I calculated the longitudinal speed of sound and static permittivity of 17 crystals that contain gallium with PBEsol, using the unnamed code, and collect the results in the table below.

| crystal | structure | longitudinal speed of sound (km/s) | static relative permittivity |
|---|---|---|---|
| Cs2LiGaH6 | P-3m1 | 3.3 | 8.94 |
| GaPSe2S2 | C2 | 3.4 | 9.96 |
| LiGaS2 | I-42d | 5.1 | 7.79 |
| CaGaAsO | P6_3mc | 5.1 | 14.52 |
| Al2Ga4As3P3 | P1 | 5.7 | 12.88 |
| GaCuO2 | P6_3/mmc | 6.3 | 10.53 |
| Al3Ga2InP6 | Cm | 6.5 | 11.68 |
| ScGaIn2O6 | P-6m2 | 6.6 | 14.85 |
| TaNbGa2O8 | P2 | 6.7 | 24.40 |
| AlGaCu2O4 | P2/m | 6.9 | 10.08 |
| YGaCO | P6_3mc | 7.0 | 19.70 |
| Y2ScGaN4 | R3m | 7.1 | 58.90 |
| AlGaInN3 | Cc | 7.2 | 10.91 |
| GaN | zinc blende | 7.3 | 10.56 |
| Al3GaIn2N6 | P1 | 7.5 | 10.57 |
| AlGaInB5N8 | Pm | 9.0 | 11.22 |
| Al4GaN5 | R3m | 9.6 | 8.88 |

At 58.90, the static permittivity of Y2ScGaN4 is the highest in the table. The lowest static permittivity, 7.79, belongs to LiGaS2. Across this set, the longitudinal speed of sound does not follow the static permittivity in any clear way. The crystals GaPSe2S2 and AlGaCu2O4 have nearly the same static permittivity, 9.96 and 10.08, yet their longitudinal speeds of sound differ clearly, 3.4 km/s against 6.9 km/s.